**Band gap, effective hole mass and effective electron mass across crystals of space group R3m**

We calculated the band gap, effective hole mass and effective electron mass of 7 crystals of space group R3m. The method was PW91, and the runs were done in SIESTA 5.4.2. Before these calculations, the crystal structures had been relaxed. The method for that was PBEsol. The mean atomic mass is the exception among the columns. It follows from the formula alone.

```
crystal      mean atomic mass (u)  band gap (eV)  hole mass (mₑ)  electron mass (mₑ)
Sc2AlGaN4                    30.3          0.718            0.67               0.379
Mg2Zn3Se2S3                  49.9          2.145            0.44               0.177
RbLiTaNbO6                   46.2          2.461            1.52               0.764
Sc2AlInN4                    36.0          0.959            0.61               0.437
Hf2NiPtSn2                  141.4          0.624            0.56               0.788
AlInP2                       50.9          1.375            0.27               0.320
Cd4HgTe5                    128.8          0.436            0.11               0.039
```

The effective hole mass and the effective electron mass tend to move together. A larger effective hole mass usually comes with a larger effective electron mass. There can be exceptions. Compare Sc2AlGaN4 with Hf2NiPtSn2. The effective hole mass is 0.67 mₑ for Sc2AlGaN4 and 0.56 mₑ for Hf2NiPtSn2. The effective electron mass is 0.379 mₑ for Sc2AlGaN4 and 0.788 mₑ for Hf2NiPtSn2. So here the trend breaks, since the effective electron mass of Sc2AlGaN4 is smaller. Hf2NiPtSn2 has the largest effective electron mass here, 0.788 mₑ. Cd4HgTe5 has the smallest, 0.039 mₑ.